Here, 10 point defects in crystals that contain lead are listed with their change in volume per atom, density of states near the Fermi level and distance to the site's neighbours. Each value was computed with PBE in the unnamed plane-wave code.

| crystal | crystal structure | defect | change in volume (%) | DOS within 0.4 eV of the Fermi level (states/eV per atom) | mean distance to neighbours (Å) |
|---|---|---|---|---|---|
| La5Pb3 | P6_3/mcm | 8.33% Cd | -0.491 | 1.180 | 3.61 |
| Ti2CdPb | Pmmm | In-doped, cell of 32 atoms | 0.318 | 0.910 | 3.03 |
| Zr5CuPb3 | P6_3/mcm | Au-doped, cell of 36 atoms | 0.817 | 0.791 | 2.85 |
| ZnPb | CsCl type | Cd-doped, cell of 32 atoms | 1.014 | 0.472 | 3.26 |
| GaHg2PtPb2 | R-3m | Zn-doped, cell of 24 atoms | -0.939 | 0.374 | 2.90 |
| TaPbS2 | P6_3/mmc | 25% Ga | -2.177 | 0.352 | 2.78 |
| GePb3C2 | P3m1 | 25% B | 0.283 | 0.274 | 2.38 |
| SiGe2Pb | Pmn2_1 | 25% Bi | 1.004 | 0.225 | 2.82 |
| CdPbTe2 | R-3m | 14.3% Al | -0.934 | 0.164 | 2.90 |
| SrGe2PbO6 | P4/mmm | Y-doped, cell of 40 atoms | 1.244 | 0.031 | 2.65 |

The distance to the site's neighbours and the density of states near the Fermi level seem to rise together. There may be exceptions to this. Comparing CdPbTe2 with 14.3% Al and TaPbS2 with 25% Ga shows an exception. The distance to the site's neighbours is larger for CdPbTe2 with 14.3% Al (2.90 Å) than for TaPbS2 with 25% Ga (2.78 Å). The density of states near the Fermi level, however, is lower for CdPbTe2 with 14.3% Al (0.164 states/eV per atom) than for TaPbS2 with 25% Ga (0.352 states/eV per atom). La5Pb3 with 8.33% Cd has a distance to the site's neighbours of 3.61 Å. This is the largest distance to the site's neighbours in the table. GePb3C2 with 25% B has the smallest distance to the site's neighbours, at 2.38 Å. A similar distance to the site's neighbours does not mean a similar density of states near the Fermi level. Au-doped Zr5CuPb3 and SiGe2Pb with 25% Bi show this with a distance to the site's neighbours of 2.85 Å and 2.82 Å, but a density of states near the Fermi level of 0.791 states/eV per atom and 0.225 states/eV per atom.